# Table of lattice parameter a and band gap for crystals of space group P-6m2 that contain bromine

We calculated lattice parameter a and band gap for 8 crystals of space group P-6m2 that contain bromine. The method was PBE. The program was the unnamed code. The results are listed below. The column of mean atomic mass comes from the chemical formula alone.

\begin{tabular}{lrrr}
\hline
crystal & mean atomic mass (u) & a (Å) & band gap (eV) \\
\hline
Ni2BrN & 53 & 3.085 & 0.0 \\
Ni2PBr & 57 & 3.393 & 0.0 \\
Sc2Ni2Br3N3 & 49 & 3.667 & 0.0 \\
Zn2BrCl3 & 53 & 4.302 & 0.8 \\
Mg2BrCl3 & 39 & 4.387 & 2.8 \\
Cd2BrCl3 & 69 & 4.614 & 1.0 \\
CsBa2AsBr2 & 107 & 4.719 & 1.1 \\
Ca2BrCl3 & 44 & 4.790 & 4.0 \\
\hline
\end{tabular}

The lattice parameter a ranges from 3.085 Å for Ni2BrN to 4.790 Å for Ca2BrCl3. The lattice parameters a mostly follow the band gaps. A crystal with a larger band gap usually has a larger lattice parameter a. Mg2BrCl3 and Cd2BrCl3 are one exception to this. The band gap of Mg2BrCl3 is larger (2.8 eV against 1.0 eV). Its lattice parameter a is smaller (4.387 Å against 4.614 Å). For the 3 crystals that contain nickel, the lattice parameter a averages 3.382 Å. For all others it averages 4.562 Å.

Band gaps calculated with PBE are usually smaller than measured ones.